Comparing effective hole mass, mean nearest-neighbour distance and density across crystals that contain oxygen

The table below lists the effective hole mass, mean nearest-neighbour distance and density of 8 crystals that contain oxygen, and every value in it was calculated with r2SCAN in the unnamed code.

\begin{tabular}{lrrrr}
\hline
crystal & structure & hole mass (mₑ) & mean nearest-neighbour distance (Å) & density (g/cm³) \\
\hline
LaMnAsO & P4/nmm & 0.5 & 2.47 & 6.1 \\
Ac4Br3ClO4 & I4mm & 0.8 & 2.78 & 7.5 \\
Ge2Sn3O10 & Cmmm & 1.5 & 1.93 & 6.7 \\
Zn2AlGaIn2O8 & R3m & 1.5 & 1.96 & 6.1 \\
Ti2Sn3O10 & P-42\_1m & 2.3 & 1.99 & 5.9 \\
BaSc2B2O7 & R32 & 2.5 & 1.62 & 2.8 \\
LuGa3O6 & R3 & 2.6 & 1.96 & 7.6 \\
HfTiO4 & Pmc2\_1 & 3.7 & 1.89 & 4.4 \\
\hline
\end{tabular}

Reading down the column, we find that the effective hole mass is largest for HfTiO4, at 3.7 mₑ, and smallest for LaMnAsO, at 0.5 mₑ. In most cases, the crystal with the larger effective hole mass of a pair is also the one whose mean nearest-neighbour distance is smaller, so one property tends to fall as the other rises. We should not expect the rule to hold for every pair. For Ti2Sn3O10 and Ge2Sn3O10, the effective hole mass values are 2.3 mₑ and 1.5 mₑ, so Ti2Sn3O10 has the larger one, but the mean nearest-neighbour distance values are 1.99 Å and 1.93 Å, and the mean nearest-neighbour distance of Ti2Sn3O10 is larger.